**Results for the maximum zone-centre phonon frequency without LO shift, density and mean nearest-neighbour distance of crystals of space group R-3m**

The table lists the maximum zone-centre phonon frequency without LO shift, density and mean nearest-neighbour distance of 16 crystals of space group R-3m, calculated with PET-OMAD-S in UPET 0.3.1.

| crystal | max. phonon at Γ, no LO shift (cm⁻¹) | density (g/cm³) | mean nearest-neighbour distance (Å) |
|---|---|---|---|
| ZrHfN2 | 558.57 | 10.672 | 2.2468 |
| Sn2SeS | 172.57 | 5.804 | 2.9012 |
| LiInO2 | 469.95 | 5.878 | 2.2041 |
| YHfN2 | 557.64 | 9.758 | 2.2907 |
| Sc2InBN4 | 688.13 | 5.606 | 2.1299 |
| Ti3SiS8 | 399.51 | 3.220 | 2.3517 |
| CuIr | 250.87 | 16.422 | 2.6122 |
| LiInCl4 | 336.10 | 3.272 | 2.4829 |
| Cu5Pt3 | 253.27 | 14.482 | 2.6073 |
| GeC | 959.33 | 5.762 | 1.7733 |
| GaAlSb2 | 207.96 | 6.098 | 2.8426 |
| Pd | 197.34 | 12.121 | 2.7264 |
| CuRu | 258.33 | 10.834 | 2.6052 |
| Pb2SeS | 178.88 | 8.063 | 2.9820 |
| TaWB2 | 689.32 | 14.104 | 2.2373 |
| LiMoS2 | 355.28 | 4.692 | 2.4588 |

A larger mean nearest-neighbour distance was, as a rule, accompanied by a lower maximum zone-centre phonon frequency without LO shift. The comparison of ZrHfN2 with LiInO2 ran counter to this: a mean nearest-neighbour distance of 2.2468 Å against 2.2041 Å came with a maximum zone-centre phonon frequency without LO shift of 558.57 cm⁻¹ against 469.95 cm⁻¹, so the maximum zone-centre phonon frequency without LO shift of ZrHfN2 was higher. Grouping the crystals showed a mean maximum zone-centre phonon frequency without LO shift of 601.45 cm⁻¹ for the 3 that contain nitrogen, against 363.75 cm⁻¹ for all others.